**Band gap, mean nearest-neighbour distance, density and formation energy across a set of crystals of space group Cmcm that contain oxygen**

We have now calculated the band gap, mean nearest-neighbour distance, density and formation energy for 8 crystals of space group Cmcm that contain oxygen, using r2SCAN in the unnamed plane-wave code, and the results are collected in the table.

| crystal | band gap (eV) | mean nearest-neighbour distance (Å) | density (g/cm³) | formation energy (eV/atom) |
|---|---|---|---|---|
| Cu2O | 0.722 | 1.8563 | 6.060 | -0.395 |
| NiPbO2 | 0.636 | 1.9715 | 8.022 | -1.016 |
| NaMgPO3 | 0.000 | 1.8631 | 2.741 | -1.721 |
| MgSnO3 | 2.822 | 2.0600 | 5.866 | -2.165 |
| MgGeO3 | 3.675 | 1.9288 | 5.292 | -2.211 |
| BaZnO2 | 2.825 | 2.1720 | 6.291 | -2.255 |
| MgSiO3 | 6.022 | 1.8435 | 4.104 | -2.823 |
| MgTi2O5 | 3.263 | 1.8859 | 3.659 | -3.279 |

On the whole, the formation energy goes down as the band gap goes up, although some crystals may not fit the trend. A case that breaks the pattern is Cu2O next to NaMgPO3. Its band gap is larger, 0.722 eV compared with 0.000 eV, and still its formation energy is higher, -0.395 eV/atom compared with -1.721 eV/atom. If we take only the 5 crystals that contain magnesium, their mean band gap is 3.156 eV, while the rest of the table averages 1.394 eV.